For 9 crystals that contain titanium, the density and volume per atom were calculated with PET-MAD-S 1.6 using UPET 0.3.1, and the results are collected below. The mean atomic mass needs no calculation, since the formula alone fixes it.

```
crystal	structure	density (g/cm³)	volume per atom (Å³)	mean atomic mass (u)
TiSe	NiAs type	6.10	17.252	63.42
TiAu4	I4/m	16.28	17.045	167.15
TiW5	Cmmm	16.75	15.979	161.18
TiPd	Pmma	8.29	15.445	77.14
ZrTiSi4	Pmmn	4.51	15.440	41.91
Ba3ZrTi2O9	Cmm2	6.03	13.639	49.53
SrTiO3	P6_3/mmc	4.95	12.318	36.70
Zr2HfTi2N5	I4/mmm	7.84	11.149	52.67
Ti2NbCN2	P-3m1	6.22	10.174	38.11
```

Looking at the volume per atom, Ti2NbCN2 is at the low end of the table with 10.174 Å³ and TiSe at the high end with 17.252 Å³. Crystals with a larger volume per atom mostly have a higher mean atomic mass as well. TiSe does not fit this tendency. Its volume per atom is larger than that of TiW5 (17.252 Å³ against 15.979 Å³), yet its mean atomic mass is lower (63.42 u against 161.18 u). The same break in the trend shows up for ZrTiSi4 and Zr2HfTi2N5. Although ZrTiSi4 has the larger volume per atom of the two (15.440 Å³ versus 11.149 Å³), its mean atomic mass (41.91 u) is lower than that of Zr2HfTi2N5 (52.67 u). Although the volume per atom is almost the same for TiSe and TiAu4, at 17.252 Å³ and 17.045 Å³, the mean atomic mass differs clearly: 63.42 u against 167.15 u.